Calculations with UPET at the PET-OMat-S level furnish the defect formation energy and outward shift of the neighbours of the 8 point defects in crystals that contain silicon collected in the following table.

```
crystal   crystal structure                                                                                defect  defect formation energy (eV)  mean outward shift of neighbours (Å)
SiC5                   P3m1  C vacancy (site 1 of 5), +0.75% biaxial strain in the (0001) plane, cell of 53 atoms                          0.26                                  0.10
Pd2Si                 P-62m                                            Si vacancy (site 2 of 2), cell of 26 atoms                          0.27                                 −0.04
Si8GeC3                  Cm                                             C vacancy (site 2 of 3), cell of 35 atoms                          0.99                                  0.54
Mn2RuSi               F-43m                                  Mn vacancy (next to 4 Mn and 4 Ru), cell of 31 atoms                          1.90                                 −0.02
Si3N4                 Fd-3m                                                           N vacancy, cell of 27 atoms                          2.31                                  0.02
Zr3W2Si3           P6_3/mcm                                                          Si vacancy, cell of 31 atoms                          2.87                                 −0.03
Si2GeN4                  Cc                                             N vacancy (site 3 of 4), cell of 27 atoms                          3.60                                 −0.04
MoSi2C3                P3m1                                            Si vacancy (site 4 of 4), cell of 47 atoms                          5.23                                  0.19
```

Within this table, the outward shift of the neighbours and the defect formation energy show no clear relation to one another. No crystal in the table exceeds the Si vacancy in MoSi2C3 in defect formation energy (5.23 eV), and none falls below the C vacancy in SiC5 (0.26 eV).